Each row of the table is one of 11 hydrogen interstitials in crystals that contain phosphorus, and the columns give the maximum gap near the Fermi level and defect formation energy. These values were obtained by calculation with r2SCAN in VASP.

<table>
<tr><th>crystal</th><th>crystal structure</th><th>defect</th><th>max. gap near the Fermi level (eV)</th><th>defect formation energy (eV)</th></tr>
<tr><td>Al3AsP2</td><td>P3m1</td><td>H interstitial, cell of 25 atoms</td><td>1.152</td><td>2.213</td></tr>
<tr><td>PtP2</td><td>Pa-3</td><td>H interstitial, cell of 25 atoms</td><td>0.933</td><td>2.131</td></tr>
<tr><td>Al4As3P</td><td>P-43m</td><td>H interstitial, cell of 33 atoms</td><td>1.310</td><td>2.123</td></tr>
<tr><td>GaAlP2</td><td>P3m1</td><td>H interstitial, cell of 37 atoms</td><td>1.329</td><td>2.066</td></tr>
<tr><td>GaP</td><td>R-3m</td><td>H interstitial, cell of 29 atoms</td><td>0.913</td><td>1.863</td></tr>
<tr><td>In6AsP5</td><td>C222</td><td>H interstitial, cell of 25 atoms</td><td>0.873</td><td>1.827</td></tr>
<tr><td>GaIn3P4</td><td>P-43m</td><td>H interstitial, cell of 33 atoms</td><td>1.112</td><td>1.798</td></tr>
<tr><td>Al2In5P5N2</td><td>Imm2</td><td>H interstitial, cell of 29 atoms</td><td>0.404</td><td>1.688</td></tr>
<tr><td>In4SbP3</td><td>P-43m</td><td>H interstitial, cell of 33 atoms</td><td>0.364</td><td>1.448</td></tr>
<tr><td>AlGa3P2N2</td><td>Cm</td><td>H interstitial, cell of 33 atoms</td><td>0.724</td><td>1.075</td></tr>
<tr><td>Ba3P4</td><td>Fdd2</td><td>H interstitial, cell of 29 atoms</td><td>0.636</td><td>0.741</td></tr>
</table>

There is a tendency here, though not a strict law. A higher defect formation energy generally goes with a larger maximum gap near the Fermi level. The trend breaks for the H interstitial in Al3AsP2 and the H interstitial in GaAlP2: the H interstitial in Al3AsP2 has a higher defect formation energy (2.213 eV, against 2.066 eV for the H interstitial in GaAlP2), but the maximum gap near the Fermi level of the H interstitial in Al3AsP2 is smaller, at 1.152 eV against 1.329 eV. Start by finding the ends of the range. The H interstitial in Al3AsP2 has the highest defect formation energy in the table, 2.213 eV, and the H interstitial in Ba3P4 has the lowest defect formation energy, 0.741 eV. Averaged over the 3 crystals that contain arsenic, the defect formation energy is 2.054 eV, compared with 1.601 eV for the remaining crystals.